Crystals of space group R3m that contain phosphorus and their band gaps

For 13 crystals of space group R3m that contain phosphorus, we calculated the band gaps with SCAN as implemented in VASP 6.6.1. Structural relaxation was carried out earlier with a separate method, PBE. The calculations do not provide the mean atomic mass. It is obtained from the formula of each crystal.

```
crystal     band gap (eV)  mean atomic mass (u)
Al2SbP              0.721                  51.7
In5Sb4P             0.000                 109.2
GaInAsP             0.346                  72.6
Al2BiP              0.000                  73.5
In2PN               0.000                  68.7
B2PN                0.552                  16.7
Al3Ga2AsP4          1.784                  41.9
In4Sb2AsP           0.000                 101.1
Al4Sb2AsP           0.727                  57.2
Al5Sb4P             0.497                  65.3
Al2AsP              1.722                  40.0
AlBP2               0.923                  24.9
BaHfBiP             0.000                 138.9
```

Moving one element down its group gives the series Al2AsP 1.722 eV, Al2SbP 0.721 eV, Al2BiP 0.000 eV, and the band gap drops at every step. A larger band gap generally goes with a lower mean atomic mass, although not in every case.

The tendency does not hold for Al3Ga2AsP4 and B2PN. Although Al3Ga2AsP4 has a larger band gap, 1.784 eV compared with 0.552 eV, its mean atomic mass of 41.9 u is higher than the 16.7 u of B2PN. Separating the 7 crystals that contain aluminium from the rest gives mean band gap values of 0.911 eV and 0.150 eV, respectively.